# Computed density, mean nearest-neighbour distance and formation energy for crystals of space group Cmcm

The table below lists the density, mean nearest-neighbour distance and formation energy of 10 crystals of space group Cmcm, as calculated with PBEsol in VASP. The mean atomic mass is given by the composition and is therefore independent of the calculations reported here.

```
crystal   mean atomic mass (u)  density (g/cm³)  mean nearest-neighbour distance (Å)  formation energy (eV/atom)
Ta3As2P                 120.61           12.159                                 2.55                     −0.6482
YBi2                    168.96            9.854                                 3.23                     −0.6161
Ni4O5                    34.97            6.768                                 1.91                     −0.7600
ZrTiGe                   70.57            6.558                                 2.66                     −0.6841
LaCN2F                   39.59            5.093                                 1.76                     −1.7602
CsAg2Br3                 98.06            4.936                                 2.82                     −0.9230
VFeO4                    28.46            4.027                                 1.75                     −1.8761
VPO4                     24.32            3.796                                 1.61                     −2.3090
MnAl6                    30.98            3.424                                 2.48                     −0.1821
CrNO4                    21.67            2.493                                 1.53                     −0.9568
```

Of the crystals in the table, MnAl6 has the highest formation energy, at −0.1821 eV/atom, and VPO4 the lowest, at −2.3090 eV/atom. Where the mean nearest-neighbour distance is larger, the formation energy is usually higher too. CsAg2Br3 and MnAl6 form an exception: the larger mean nearest-neighbour distance belongs to CsAg2Br3 (2.82 Å, compared with 2.48 Å), whereas its formation energy (−0.9230 eV/atom) is lower than that of MnAl6 (−0.1821 eV/atom). The 4 crystals that contain oxygen have a mean formation energy of −1.4755 eV/atom, compared with −0.8023 eV/atom for the others.